# The lattice parameter a and band gap of crystals of space group P3m1 that contain iodine

We look at 13 crystals of space group P3m1 that contain iodine in this table. The columns hold the lattice parameter a and band gap. Every value was calculated with SIESTA using LDA.

| crystal | a (Å) | band gap (eV) |
|---|---|---|
| NbBiI | 3.4695 | 0.00 |
| NbPI | 3.5310 | 0.00 |
| TaAsI | 3.5524 | 0.00 |
| NbAsI | 3.5657 | 0.00 |
| Be2PI | 3.6753 | 1.36 |
| Be2AsI | 3.7656 | 1.30 |
| SiSbI | 3.9825 | 0.00 |
| Be2SbI | 4.0052 | 0.64 |
| Li3Ag3I5Br | 4.1546 | 1.34 |
| Ca2PI | 4.2411 | 1.89 |
| Ca2AsI | 4.3315 | 1.89 |
| Ca2SbI | 4.5870 | 1.63 |
| Ca2BiI | 4.6532 | 1.57 |

Start with the extremes. Ca2BiI has the largest lattice parameter a in the table, at 4.6532 Å. NbBiI has the smallest, at 3.4695 Å. A rough rule holds in this set. A larger lattice parameter a tends to come with a larger band gap. Treat it as a tendency only.

Not every pair follows the trend. For Be2SbI the lattice parameter a is 4.0052 Å and the band gap is 0.64 eV. For Be2PI they are 3.6753 Å and 1.36 eV. So Be2SbI has the larger lattice parameter a, but its band gap is smaller. Another exception is Ca2BiI compared with Ca2PI. The lattice parameter a of Ca2BiI is larger (4.6532 Å vs. 4.2411 Å). Its band gap, however, is smaller (1.57 eV vs. 1.89 eV). The values Ca2PI 4.2411 Å, Ca2AsI 4.3315 Å, Ca2SbI 4.5870 Å, Ca2BiI 4.6532 Å form a clean series. Only one element changes, from group member to group member. The lattice parameter a goes up at every step.